## Computed effective electron mass, density, minimum direct gap and effective hole mass of crystals of four elements

For 12 crystals of four elements, we calculated the effective electron mass, density, minimum direct gap and effective hole mass with PBE, using VASP. The results are given below.

```
crystal,structure,electron mass (mₑ),density (g/cm³),minimum direct gap (eV),hole mass (mₑ)
AlGa7As7P,Cm,0.04,4.8,0.439,0.09
Mg2HfSnO6,P4/mmm,0.24,5.5,1.137,1.64
Sr2NbInN4,C2/m,0.35,6.3,1.007,0.48
NaSnBr2Cl,P4/mmm,0.11,3.0,0.497,0.06
Y3Al2GaO9,P-3m1,0.48,5.6,3.126,0.76
LiTa2AgO6,Cmmm,0.43,7.8,1.650,0.90
Cs2InAuI6,Pmn2_1,0.38,4.8,0.329,0.97
Cs2RbPb3I9,P-3m1,0.18,4.5,1.479,0.15
AlGa2In3P6,P3m1,0.09,4.1,0.469,0.22
BaHfAl2O6,Imm2,1.58,6.9,3.896,1.19
MgTi2Hg3Se8,C2,0.48,5.6,0.566,1.14
PbBIF4,F-43m,1.24,5.6,2.841,1.49
```

Of the crystals in the table, LiTa2AgO6 has the highest density (7.8 g/cm³) and NaSnBr2Cl the lowest density (3.0 g/cm³). A higher density is, in most cases, accompanied by a larger effective electron mass. Compared with PbBIF4, LiTa2AgO6 has a higher density (7.8 g/cm³ against 5.6 g/cm³) but a smaller effective electron mass (0.43 mₑ against 1.24 mₑ), contrary to the trend.

Volumes from PBE are usually slightly larger than measured ones, so the densities are slightly too low.